The Young's modulus, density, maximum zone-centre phonon frequency without LO shift and elastic constant C44 given here for 8 crystals that contain scandium were obtained by calculation, with PBE as the method and VASP as the code.

| crystal | Young's modulus (GPa) | density (g/cm³) | max. phonon at Γ, no LO shift (cm⁻¹) | C44 (GPa) |
|---|---|---|---|---|
| Sc3AlSi (Pm-3m) | 99.05 | 2.6 | 468.42 | 24 |
| Sc2AlN3 (P-3m1) | 351.84 | 4.2 | 684.85 | 134 |
| Sc2InCuO4 (P-6m2) | 138.30 | 4.9 | 691.28 | 27 |
| ScInCdO4 (R3m) | 99.59 | 5.6 | 553.21 | 28 |
| ScIn3O6 (P-3m1) | 134.44 | 5.9 | 593.33 | 58 |
| YSc2In2N5 (I4mm) | 264.01 | 6.2 | 595.91 | 119 |
| ScSn3N4 (Pm-3m) | 155.24 | 6.8 | 314.50 | 57 |
| Ba2ScTaO6 (P4/mmm) | 228.64 | 6.9 | 716.41 | 85 |

Looking at the Young's modulus column, Sc2AlN3 stands at the top with 351.84 GPa, whereas Sc3AlSi, at 99.05 GPa, has the lowest Young's modulus of the table. Across the table, crystals with a higher elastic constant C44 mostly have a higher Young's modulus as well, although the link is not strict. One exception is ScInCdO4 compared with Sc2InCuO4. Although the elastic constant C44 of ScInCdO4 is higher, at 28 GPa against 27 GPa, its Young's modulus of 99.59 GPa is lower than the 138.30 GPa of Sc2InCuO4.

As is usual for PBE, the volumes are slightly larger than measured ones, and the densities accordingly slightly too low.